Calculated volume per atom and minimum optical phonon frequency of crystals of two elements

The table lists volume per atom and minimum optical phonon frequency for 10 crystals of two elements. All values were obtained from SevenNet-0+D3(BJ) calculations in SevenNet 0.13.0.

<table>
<tr><th>crystal</th><th>volume per atom (Å³)</th><th>min. optical phonon at Γ (cm⁻¹)</th></tr>
<tr><td>InSe (P-6m2)</td><td>29.7</td><td>11</td></tr>
<tr><td>Ca2Si (Pnma)</td><td>26.3</td><td>79</td></tr>
<tr><td>Mg3Sb2 (P-3m1)</td><td>25.3</td><td>77</td></tr>
<tr><td>SnSe2 (CdI2 type)</td><td>24.9</td><td>119</td></tr>
<tr><td>SiS2 (CdI2 type)</td><td>18.3</td><td>169</td></tr>
<tr><td>SrH2 (fluorite)</td><td>16.2</td><td>681</td></tr>
<tr><td>SnO2 (I4_1/amd)</td><td>14.0</td><td>128</td></tr>
<tr><td>Rh2O3 (R-3c)</td><td>10.8</td><td>115</td></tr>
<tr><td>GeO2 (I4_1/amd)</td><td>10.6</td><td>188</td></tr>
<tr><td>Si3N4 (I-43d)</td><td>9.6</td><td>256</td></tr>
</table>

Volumes per atom range from 9.6 Å³ for Si3N4 to 29.7 Å³ for InSe. Where the minimum optical phonon frequency is higher, the volume per atom is usually smaller. An exception is SiS2, whose minimum optical phonon frequency of 169 cm⁻¹ exceeds that of Rh2O3 (115 cm⁻¹), yet whose volume per atom (18.3 Å³) is larger than that of Rh2O3 (10.8 Å³).